## Calculated elastic constant C11, band gap and volume per atom for crystals that contain caesium

For 8 crystals that contain caesium, we calculated the elastic constant C11, band gap and volume per atom with LDA, using the unnamed code, and collect the results here.

| crystal | C11 (GPa) | band gap (eV) | volume per atom (Å³) |
|---|---|---|---|
| Cs2TaNbO6 (P4/mmm) | 400.26 | 1.31 | 13.422 |
| CsRb2TaO8 (I-42m) | 90.32 | 3.41 | 16.136 |
| Cs2RbTaO8 (I-42m) | 83.80 | 3.44 | 16.648 |
| Cs3TaO8 (I-42m) | 81.97 | 3.47 | 17.328 |
| Cs2RbTaS8 (I-42m) | 48.52 | 0.78 | 26.518 |
| Cs2PdC2 (P-3m1) | 38.71 | 1.57 | 26.843 |
| Cs2GeI5Br (I4mm) | 30.98 | 0.00 | 36.658 |
| Cs2TiI5Br (I4mm) | 30.50 | 0.58 | 36.553 |

Of all entries, Cs2TaNbO6 has the highest elastic constant C11, at 400.26 GPa, and Cs2TiI5Br the lowest, at 30.50 GPa. Broadly, a higher elastic constant C11 goes with a smaller volume per atom in this set. Cs2GeI5Br runs against this trend: its elastic constant C11 is higher than that of Cs2TiI5Br (30.98 GPa against 30.50 GPa), yet its volume per atom, at 36.658 Å³, is larger than the 36.553 Å³ of Cs2TiI5Br.